The band gap, surface energy and ionisation energy of 11 films with (110) faces were computed at the r2SCAN level with the unnamed code. The table below gives the results.

```json
[
  {"crystal": "Sr2SnO4(110)", "crystal structure": "Cmce", "film": "5.2 Å", "band gap (eV)": 2.681, "surface energy (J/m²)": 1.21, "ionisation energy (eV)": 4.62},
  {"crystal": "SiO2(110)", "crystal structure": "C222_1", "film": "4.3 Å", "band gap (eV)": 6.441, "surface energy (J/m²)": 0.65, "ionisation energy (eV)": 8.76},
  {"crystal": "TiO2(110)", "crystal structure": "rutile", "film": "13.0 Å", "band gap (eV)": 2.484, "surface energy (J/m²)": 0.61, "ionisation energy (eV)": 7.71},
  {"crystal": "Mg2SbN3(110)", "crystal structure": "Cmc2_1", "film": "15.4 Å", "band gap (eV)": 1.571, "surface energy (J/m²)": 1.76, "ionisation energy (eV)": 5.62},
  {"crystal": "YPO4(110)", "crystal structure": "I4_1/amd", "film": "9.7 Å", "band gap (eV)": 5.449, "surface energy (J/m²)": 1.06, "ionisation energy (eV)": 7.67},
  {"crystal": "InHO2(110)", "crystal structure": "Pmn2_1", "film": "13.6 Å", "band gap (eV)": 2.147, "surface energy (J/m²)": 1.08, "ionisation energy (eV)": 6.76},
  {"crystal": "SnPbO3(110)", "crystal structure": "Cmcm", "film": "12.4 Å", "band gap (eV)": 2.172, "surface energy (J/m²)": 0.91, "ionisation energy (eV)": 5.61},
  {"crystal": "InAs(110)", "crystal structure": "zinc blende", "film": "19.4 Å", "band gap (eV)": 0.662, "surface energy (J/m²)": 0.58, "ionisation energy (eV)": 5.07},
  {"crystal": "GaAlAs2(110)", "crystal structure": "I-42d", "film": "14.0 Å", "band gap (eV)": 1.152, "surface energy (J/m²)": 0.80, "ionisation energy (eV)": 5.39},
  {"crystal": "K2O(110)", "crystal structure": "antifluorite", "film": "9.0 Å", "band gap (eV)": 1.400, "surface energy (J/m²)": 0.38, "ionisation energy (eV)": 2.47},
  {"crystal": "BeO(110)", "crystal structure": "P4_2/mnm", "film": "8.2 Å", "band gap (eV)": 6.025, "surface energy (J/m²)": 1.62, "ionisation energy (eV)": 7.40}
]
```

Crystals with a higher ionisation energy mostly had a larger band gap as well. Mg2SbN3(110) (ionisation energy 5.62 eV, band gap 1.571 eV) and Sr2SnO4(110) (ionisation energy 4.62 eV, band gap 2.681 eV) did not fit: the crystal with the higher ionisation energy had the smaller band gap. The band gap was largest for SiO2(110), with 6.441 eV, and smallest for InAs(110), with 0.662 eV.